The table below lists the minimum direct gaps of 8 crystals that contain aluminium, as they were calculated with PBE0 in PySCF. Relaxation of the crystal structures had been carried out earlier, with r2SCAN. The mean atomic mass listed in the table followed from the formula alone, not from the calculations.

| crystal | mean atomic mass (u) | minimum direct gap (eV) |
|---|---|---|
| Al2InSb3 (I-4m2) | 89 | 2.044 |
| ScAl2InN4 (P2/m) | 34 | 3.891 |
| Ga3AlAs4 (P3m1) | 67 | 2.018 |
| Al2GaAs3 (P3m1) | 58 | 2.595 |
| AlAs (zinc blende) | 51 | 3.587 |
| Al3Sb2As (I-4m2) | 67 | 2.268 |
| Al2BSb3 (I-4m2) | 72 | 1.489 |
| InAlN2 (Pmc2_1) | 42 | 3.204 |

The minimum direct gap and the mean atomic mass largely ran against each other: a larger minimum direct gap usually came with a lower mean atomic mass. One exception was Al2InSb3: its minimum direct gap was larger than that of Ga3AlAs4 (2.044 eV against 2.018 eV), yet its mean atomic mass, 89 u, was higher than the 67 u of Ga3AlAs4. Crystals that contain antimony, of which there were 3, had a mean minimum direct gap of 1.934 eV, compared with 3.059 eV for all others.